Here are 9 crystals that contain oxygen. We calculated their mean nearest-neighbour distance, effective hole mass and formation energy with PBE, using CP2K 2026.2.

\begin{tabular}{lrrr}
\hline
crystal & mean nearest-neighbour distance (Å) & hole mass (mₑ) & formation energy (eV/atom) \\
\hline
LuVO4 (I4\_1/amd) & 1.813 & 5.30 & -2.99 \\
ZnGeO3 (R3c) & 1.922 & 2.70 & -1.43 \\
TaNbCu2O6 (R3) & 1.976 & 2.40 & -1.95 \\
Li2HIO (Pnma) & 1.722 & 2.23 & -1.49 \\
Ba2ScNbO6 (Pmm2) & 2.169 & 1.68 & -3.06 \\
LiPd2AsO4 (P4/nmm) & 1.999 & 1.08 & -0.96 \\
ZrHfPb2O6 (R3m) & 2.135 & 0.76 & -2.55 \\
ZrTiPb2O6 (P4/mmm) & 2.164 & 0.44 & -2.36 \\
LiYTeO (P3m1) & 2.191 & 0.34 & -1.87 \\
\hline
\end{tabular}

Put the effective hole mass next to the mean nearest-neighbour distance. Mostly, when one goes up, the other goes down. The trend isn't perfect. Compare ZnGeO3 with Li2HIO. Effective hole mass: 2.70 mₑ and 2.23 mₑ. Mean nearest-neighbour distance: 1.922 Å and 1.722 Å. So ZnGeO3 has the larger effective hole mass, but its mean nearest-neighbour distance is larger. Which crystal has the largest effective hole mass? That's LuVO4, at 5.30 mₑ. The smallest belongs to LiYTeO, at 0.34 mₑ. A caveat. Not all of these crystals may be makeable. This kind of calculation does not say. Some are known only on paper.